What follows is a table of 12 crystals that contain molybdenum. For each, the Young's modulus and density of states near the Fermi level come from calculations with HSE06, carried out in the unnamed plane-wave code.

| crystal | structure | Young's modulus (GPa) | DOS within 0.2 eV of the Fermi level (states/eV per atom) |
|---|---|---|---|
| WMoN2 | P3m1 | 234 | 0.42 |
| VMoSi4 | C2/m | 391 | 0.28 |
| Al2Ru3Mo3 | R32 | 267 | 0.45 |
| WMo3N4 | P-3m1 | 621 | 0.27 |
| VMo2N3 | R32 | 584 | 0.39 |
| GaMoO4 | Cmmm | 322 | 0.08 |
| RuMoGe | P-6m2 | 272 | 0.25 |
| AlCu2Mo | P4/mmm | 221 | 0.21 |
| Al2W3Mo3 | R32 | 371 | 0.36 |
| MoP2 | Cmc2_1 | 355 | 0.12 |
| NbWMo2 | P4/mmm | 319 | 0.37 |
| NbWMo2 | F-43m | 309 | 0.36 |

Knowing the density of states near the Fermi level of a crystal here tells us little about its Young's modulus. The 5 crystals that contain tungsten have a mean density of states near the Fermi level of 0.36 states/eV per atom, while the rest average 0.25 states/eV per atom.